Calculated density of states near the Fermi level and mean nearest-neighbour distance for crystals of three elements

Below are density of states near the Fermi level and mean nearest-neighbour distance for 12 crystals of three elements. Every value is a calculated result. The calculations used rSCAN and were run in GPAW 26.7.0.

```
crystal                   DOS within 0.2 eV of the Fermi level (states/eV per atom)  mean nearest-neighbour distance (Å)
V2GeC (R3m)                                                                   0.645                                2.172
KPdF3 (cubic perovskite)                                                      0.260                                2.299
AlCo2Ge2 (P-3m1)                                                              0.374                                2.373
ScRuGe (P-62m)                                                                0.264                                2.595
LiPd2Ge (Heusler)                                                             0.421                                2.611
ScZnGe (P-62m)                                                                0.758                                2.627
Ti2ZnPd (P4/mmm)                                                              1.005                                2.715
SrIrAs (P6_3/mmc)                                                             0.768                                2.720
SrRhAs (P6_3/mmc)                                                             0.916                                2.725
SrPdAs (P6_3/mmc)                                                             0.654                                2.763
TiTaW2 (Heusler)                                                              1.144                                2.769
TaNbW2 (Heusler)                                                              0.707                                2.793
```

In this table, a larger mean nearest-neighbour distance tends to go with a higher density of states near the Fermi level. The tendency has exceptions. Compare TaNbW2 with Ti2ZnPd. The mean nearest-neighbour distance is 2.793 Å for TaNbW2 and 2.715 Å for Ti2ZnPd, so it is larger for TaNbW2. The density of states near the Fermi level is 0.707 states/eV per atom for TaNbW2 and 1.005 states/eV per atom for Ti2ZnPd, which is lower for TaNbW2.

The density of states near the Fermi level is highest for TiTaW2 (1.144 states/eV per atom) and lowest for KPdF3 (0.260 states/eV per atom). Of the crystals in the table, 5 contain germanium. Their mean density of states near the Fermi level is 0.492 states/eV per atom. For the rest the mean is 0.779 states/eV per atom.